### Outward shift of the neighbours and gap between filled and empty levels of point defects in crystals that contain scandium

For 8 point defects in crystals that contain scandium, outward shift of the neighbours and gap between filled and empty levels were calculated with PBEsol using GPAW 26.7.0. The results are listed below.

| crystal | crystal structure | defect | mean outward shift of neighbours (Å) | gap between filled and empty levels (eV) |
|---|---|---|---|---|
| ScSbTe2Se | – | Se-on-Sb antisite, sheet, cell of 35 atoms | 0.227 | 0.000 |
| Sc2AlInO6 | R3 | In vacancy, cell of 39 atoms | 0.178 | 0.089 |
| ScAl2InO6 | R3 | In-on-Al antisite (site 1 of 2), cell of 40 atoms | 0.167 | 3.393 |
| ScAl2InN4 | P2/m | N vacancy (next to 3 Al, 1 In and 2 Sc), cell of 31 atoms | 0.052 | 0.000 |
| ScAlIn2N4 | Cmmm | N vacancy (next to 1 Al, 4 In and 1 Sc), cell of 31 atoms | -0.007 | 0.000 |
| ScGeSbTe4 | – | Te-on-Sc antisite, sheet, cell of 28 atoms | -0.016 | 0.000 |
| Sc3Al2N5 | C2/m | Al-on-Sc antisite (site 1 of 2), cell of 30 atoms | -0.069 | 0.737 |
| ScGeBiTe4 | – | Te vacancy (next to 3 Ge and 3 Sc), sheet, cell of 27 atoms | -0.097 | 0.670 |

The data show no consistent pattern between outward shift of the neighbours and gap between filled and empty levels.